**Computed Poisson's ratio, volume per atom and transverse speed of sound of crystals of space group C2 that contain tellurium**

I calculated the Poisson's ratio, volume per atom and transverse speed of sound of 15 crystals of space group C2 that contain tellurium with PET-MAD-S 1.6 in UPET 0.3.1, and the results are in the table below.

```
crystal,Poisson's ratio,volume per atom (Å³),transverse speed of sound (km/s)
Al2Cu2TeS3,0.312,20.320,2.7
Ga2Cu2TeS3,0.307,20.586,2.5
In2Ag2TeS3,0.382,26.591,1.5
Cd6TeS5,0.377,26.797,1.7
ZnCdCu4Ge2Te8,0.313,28.008,1.9
MgAlInTe2S2,0.276,29.148,2.1
CaAlInTe2S2,0.306,31.097,1.8
Cu3AgHg2Sn2Te8,0.340,31.285,1.6
Zn2Ga3InTe8,0.228,31.446,1.9
Cd4Hg2Te4SeS,0.359,32.561,1.4
CuAg3Hg2Sn2Te8,0.370,33.109,1.4
Zn2GaIn3Te8,0.236,33.202,1.8
Mg2ZnCd2HgTe6,0.333,33.514,1.6
Cd2Hg3Te4Se,0.358,34.114,1.3
Mg4CdHg5Te10,0.371,34.733,1.3
```

On the whole, the transverse speed of sound tends to be lower where the volume per atom is larger. Zn2Ga3InTe8 and In2Ag2TeS3 go against this. The volume per atom of Zn2Ga3InTe8 is larger (31.446 Å³ against 26.591 Å³), but its transverse speed of sound is higher than that of In2Ag2TeS3 (1.9 km/s against 1.5 km/s).